Listed here are 12 crystals of space group R32 and their density, elastic constant C33 and Young's modulus, each value calculated by UPET with PET-OMat-S.

```
crystal   density (g/cm³)  C33 (GPa)  Young's modulus (GPa)
ZnAu5                16.6      169.6                     50
Au5Sb                16.0      141.5                     50
Ag2Au3Bi             14.1      143.6                     58
Ta3P2C               11.7      404.9                    275
Ru5Mo3               11.2      332.9                    147
Co3Au3O8              8.5      155.8                     74
Zr3Hf2Al              8.3      146.0                     92
Mn2FeTe3              7.0       48.6                     59
Zr3Ti2Al              5.4      175.1                     99
VGaO3                 5.4      277.4                    196
VFeO3                 4.8      252.9                    180
GeO2                  3.0      146.9                     40
```

The highest elastic constant C33 belongs to Ta3P2C (404.9 GPa), the lowest elastic constant C33 to Mn2FeTe3 (48.6 GPa). Elastic constant C33 tends to be higher where Young's modulus is higher. Compare Mn2FeTe3 and GeO2. Mn2FeTe3 has a higher Young's modulus (59 GPa vs 40 GPa), but its elastic constant C33 is lower: 48.6 GPa vs 146.9 GPa.